### Computed bulk modulus, longitudinal speed of sound, formation energy and elastic constant C44 across crystals that contain nitrogen

The table below lists the bulk modulus, longitudinal speed of sound, formation energy and elastic constant C44 of 11 crystals that contain nitrogen, all calculated with HSE06 in the unnamed code.

| crystal | structure | bulk modulus (GPa) | longitudinal speed of sound (km/s) | formation energy (eV/atom) | C44 (GPa) |
|---|---|---|---|---|---|
| Y3ZnN | Pm-3m | 86 | 5.737 | -0.90 | 66.28 |
| Cu3N | ReO3 type | 117 | 5.316 | 0.19 | 22.49 |
| CdWN2 | P6_3/mmc | 246 | 5.600 | -0.03 | 49.55 |
| Zr3C2N | I4/mmm | 251 | 8.644 | -1.34 | 186.71 |
| NbVN2 | P3m1 | 260 | 7.409 | -0.82 | 42.87 |
| AlWN2 | P3m1 | 268 | 6.797 | -0.57 | 81.17 |
| YTaN2 | P6_3/mmc | 268 | 7.043 | -1.56 | 185.08 |
| TiMo3N4 | P-3m1 | 372 | 8.985 | -0.69 | 243.97 |
| TaN | WC type | 373 | 6.994 | -1.29 | 264.02 |
| TaMo3N4 | P-3m1 | 388 | 8.109 | -0.52 | 259.71 |
| VMo2N3 | R32 | 394 | 9.138 | -0.63 | 192.82 |

VMo2N3 has the highest longitudinal speed of sound in the table, 9.138 km/s, and Cu3N the lowest longitudinal speed of sound, 5.316 km/s. In most cases, a crystal with a higher bulk modulus also has a higher longitudinal speed of sound. An exception to the tendency is found in TaN and Zr3C2N, where the bulk modulus is higher for TaN (373 GPa versus 251 GPa) while the longitudinal speed of sound of TaN is lower (6.994 km/s versus 8.644 km/s). A mean longitudinal speed of sound of 8.744 km/s is found for the 3 crystals that contain molybdenum, compared with 6.692 km/s for the others.